For 14 crystals that contain arsenic I calculated the formation energy, Debye temperature, bulk modulus and shear modulus with PET-MAD-S 1.6+D3(BJ), using UPET 0.3.1, and collected the results in the table below.

```
crystal         structure  formation energy (eV/atom)  elastic Debye temperature (K)  bulk modulus (GPa)  shear modulus (GPa)
InAsS4                I-4                       -0.40                          212.4                23.5                12.27
In4SbAs3             Amm2                       -0.31                          212.4                53.3                21.98
AlInSbAs             P3m1                       -0.31                          248.3                55.2                25.67
In4SbAsP2            Pmm2                       -0.29                          240.5                58.3                25.58
AlGaIn4As6             Cm                       -0.41                          264.4                60.6                29.76
In6SbAsP4              Cm                       -0.32                          253.2                60.9                26.89
In5As3P2              R3m                       -0.36                          245.5                61.4                25.90
Ga3CuAsPTe2    I2_12_12_1                       -0.38                          286.9                62.0                34.27
Al3Ga3Sb3As2P        P31m                       -0.35                          310.6                63.6                34.79
Y4As2Se3            P-6m2                       -1.70                          255.8                64.1                26.70
Ga5SbAs2P2            R3m                       -0.38                          332.1                66.9                40.52
AlGa2As3             P3m1                       -0.49                          339.8                68.0                40.52
Al3GaAs3P             R3m                       -0.58                          389.8                72.5                41.82
Al5As3P2            I-4m2                       -0.64                          433.1                74.4                43.08
```

As a rough rule, crystals with a higher shear modulus here also tend to have a higher Debye temperature, though not in every case. In6SbAsP4 and Y4As2Se3 go against the trend. The shear modulus is higher for In6SbAsP4 (26.89 GPa versus 26.70 GPa), but the Debye temperature of In6SbAsP4 (253.2 K) is lower than that of Y4As2Se3 (255.8 K).

These numbers do not show which of the crystals can be made. Some of them have so far only been described on paper.